Calculated formation energy, shear modulus, bulk modulus and density, crystals that contain niobium

The table lists formation energy, shear modulus, bulk modulus and density for 16 crystals that contain niobium. We compute all values with MACE-MPA-0 in MACE 0.3.16.

```
crystal        structure  formation energy (eV/atom)  shear modulus (GPa)  bulk modulus (GPa)  density (g/cm³)
HfTi3NbN5           Imm2                     -1.6222                  128                 256            7.791
Nb3PtSi4              Pm                     -0.4378                   37                 171            7.998
Hf2TiNbO8           Cmmm                     -3.2804                   83                 197            7.101
Nb2W2Si7Ge            Pm                     -0.3845                  151                 229            8.034
ZrTi2NbGe4O16       I222                     -2.4158                   55                 160            4.697
Ta5NbV2S12          P321                     -1.1372                   74                 101            7.043
TiNbO4              Pnc2                     -2.8781                   50                 180            4.936
BaSrNbO4            I4mm                     -2.8496                   31                  99            5.696
Nb6InSn             Pm-3                     -0.1020                   62                 122            8.626
Ta5NbN6            P-62m                     -1.0253                   90                 353           13.403
Nb3Ga2Fe3C2        P-4m2                     -0.1384                   71                 192            7.594
TaNbW4              Cmme                     -0.0621                  115                 320           16.684
Nb7W               Im-3m                     -0.0235                   24                 192            9.668
Ta3NbAs6P2            Cm                     -0.5099                   77                 147            8.977
HfTi2Nb3C5N           Cm                     -0.8821                  177                 289            7.831
Ta3NbGa4O16        I-42m                     -2.5256                   57                 172            6.439
```

We see a general tendency for a higher bulk modulus to go with a higher shear modulus. Nb7W and Ta5NbV2S12 do not fit the tendency. With the higher bulk modulus (192 GPa against 101 GPa), Nb7W still has the lower shear modulus (24 GPa against 74 GPa).